Calculated values of minimum direct gaps for a set of crystals that contain sulfur

For this table we calculated the minimum direct gaps of 13 crystals that contain sulfur, using WC as implemented in Elk 10.4.9. We started from structures that had been relaxed with PBEsol. The mean atomic mass column needs no calculation of its own, since the formula fixes it.

```
crystal             mean atomic mass (u)  minimum direct gap (eV)
PbS (rock salt)                      120                     0.19
ZnHgS2 (P3m1)                         83                     0.35
Ge3TeSeS (Cm)                         76                     0.29
Sr2SeS (P4/mmm)                       72                     2.14
SnS2 (I-42d)                          61                     1.72
NbCu3S4 (P-43m)                       51                     2.09
MgZnSeS (R3m)                         50                     1.83
LaSc2S4Cl (P4/mmm)                    49                     0.67
MgZn2S3 (P3m1)                        42                     2.22
Li3NbS4 (P-43m)                       30                     3.07
MgS (rock salt)                       28                     3.72
MgS (P6_3mc)                          28                     3.30
Na2Li2SO (R-3m)                       18                     1.83
```

The largest minimum direct gap in this set belongs to MgS (rock salt) (3.72 eV). The smallest belongs to PbS (0.19 eV). The mean atomic mass mostly runs against the minimum direct gap: when the minimum direct gap is larger, the mean atomic mass is usually lower. An example that goes the other way: the minimum direct gap of Sr2SeS (2.14 eV) is larger than that of LaSc2S4Cl (0.67 eV), and still Sr2SeS has a higher mean atomic mass, 72 u compared with 49 u. Of the crystals in the table, 4 contain magnesium. Their mean minimum direct gap is 2.77 eV, while the rest average 1.37 eV.